Calculations with r2SCAN in VASP give the outward shift of the neighbours, maximum shift of a host atom, defect formation energy and gap between filled and empty levels of the 10 point defects in crystals that contain scandium listed below.

```
crystal     crystal structure                                              defect  mean outward shift of neighbours (Å)  max. shift of a host atom (Å)  defect formation energy (eV)  gap between filled and empty levels (eV)
ScGaN2                   P3m1                        Sc vacancy, cell of 35 atoms                                  0.05                           0.23                        10.061                                      0.66
ScAl2GaO6                  R3           O vacancy (site 2 of 2), cell of 39 atoms                                 -0.04                           0.46                         6.226                                      3.49
Sc6ZnGeN8               P-42m   Zn-on-Sc antisite (site 3 of 3), cell of 32 atoms                                 -0.04                           0.05                         5.172                                      0.00
Sc3InN4                  Pmmm           N vacancy (site 1 of 3), cell of 31 atoms                                  0.08                           0.09                         4.503                                      0.00
Sc3AlN4                  R-3m          N vacancy (next to 6 Sc), cell of 31 atoms                                  0.06                           0.06                         4.412                                      0.00
YSc5N6                   C2/m  N vacancy (next to 5 Sc and 1 Y), cell of 35 atoms                                  0.08                           0.10                         3.883                                      0.00
ScInN2                   Pmm2           N vacancy (site 2 of 6), cell of 23 atoms                                  0.05                           0.12                         3.521                                      0.00
ScAsO4               I4_1/amd                         O vacancy, cell of 35 atoms                                 -0.25                           0.33                         2.572                                      3.60
YSc3AlN5                   Cm    Y-on-Sc antisite (site 1 of 3), cell of 30 atoms                                  0.07                           0.10                         0.995                                      0.64
Sc2AlIn2N5               C2/m                 Al-on-In antisite, cell of 30 atoms                                 -0.08                           0.24                        -2.482                                      1.97
```

In general, the gap between filled and empty levels is smaller where the outward shift of the neighbours is larger, though not in every case. Compare the Y-on-Sc antisite in YSc3AlN5 with the Zn-on-Sc antisite in Sc6ZnGeN8: a larger outward shift of the neighbours for the Y-on-Sc antisite in YSc3AlN5 (0.07 Å against -0.04 Å) comes with a larger gap between filled and empty levels (0.64 eV against 0.00 eV). The energies below are for neutral defects, measured against the pure elements as the source and sink of atoms.